# Calculated density of states near the Fermi level and Fermi velocity of crystals of space group R3m that contain nitrogen

The density of states near the Fermi level and Fermi velocity of 9 crystals of space group R3m that contain nitrogen were calculated with FLEUR MaX-R8.1 at the LDA level and are collected in the table. The crystal structures had been relaxed beforehand with PBE. The mean atomic mass column is derived from the formula and is not a result of the runs.

| crystal | DOS within 0.2 eV of the Fermi level (states/eV per atom) | mean Fermi velocity (×10⁵ m/s) | mean atomic mass (u) |
|---|---|---|---|
| NbWCN | 0.367 | 6.0 | 75.69 |
| HfMoCN | 0.397 | 5.1 | 75.11 |
| TaNbCN | 0.294 | 7.6 | 74.97 |
| CaHfPN | 0.166 | 5.7 | 65.89 |
| ZrMoCN | 0.387 | 4.9 | 53.30 |
| CaZrPN | 0.168 | 5.4 | 44.07 |
| TiMoCN | 0.402 | 5.1 | 42.46 |
| CaTiPN | 0.259 | 5.0 | 33.23 |
| LiMoN2 | 0.634 | 3.0 | 32.73 |

The highest Fermi velocity belongs to TaNbCN (7.6 ×10⁵ m/s), the lowest Fermi velocity to LiMoN2 (3.0 ×10⁵ m/s). Crystals with a higher mean atomic mass tend to have a higher Fermi velocity as well. The tendency does not hold for HfMoCN against CaHfPN: the mean atomic mass is higher for HfMoCN (75.11 u against 65.89 u), whereas its Fermi velocity is lower (5.1 ×10⁵ m/s against 5.7 ×10⁵ m/s).